Minimum optical phonon frequency and shear modulus for a set of crystals that contain arsenic

Set out below are the minimum optical phonon frequency and shear modulus of 10 crystals that contain arsenic. Every value was calculated with the unnamed plane-wave code, using PBEsol.

```
crystal       structure  min. optical phonon at Γ (cm⁻¹)  shear modulus (GPa)
GaIn6As7            R3m                             24.8                   27
In5Sb2As3          Imm2                             34.2                   24
In4SbAsP2            Cm                             36.5                   26
Ga4BSb2As3          R3m                             38.4                   41
In2CuAsS2         I-4m2                             44.2                   25
Ba2Ca3As2O2      I4/mmm                             48.5                   29
Y4ScAs5            I4/m                            100.2                   54
BeAl2SiAs4        I-42m                            101.8                   47
Nb2V2Si4As3P       I4mm                            116.5                  110
Sc2AsS             R-3m                            190.8                   64
```

- No crystal in the table exceeds Sc2AsS in minimum optical phonon frequency (190.8 cm⁻¹), and none falls below GaIn6As7 (24.8 cm⁻¹).
- There is a general tendency for the shear modulus to be higher in those crystals whose minimum optical phonon frequency is higher.
- Compare In2CuAsS2 with GaIn6As7: the minimum optical phonon frequency is higher for In2CuAsS2 (44.2 cm⁻¹, against 24.8 cm⁻¹), whereas the shear modulus is lower (25 GPa, against 27 GPa).
- Averaged over the 4 crystals that contain indium, the minimum optical phonon frequency is 34.9 cm⁻¹, compared with 99.4 cm⁻¹ for the others.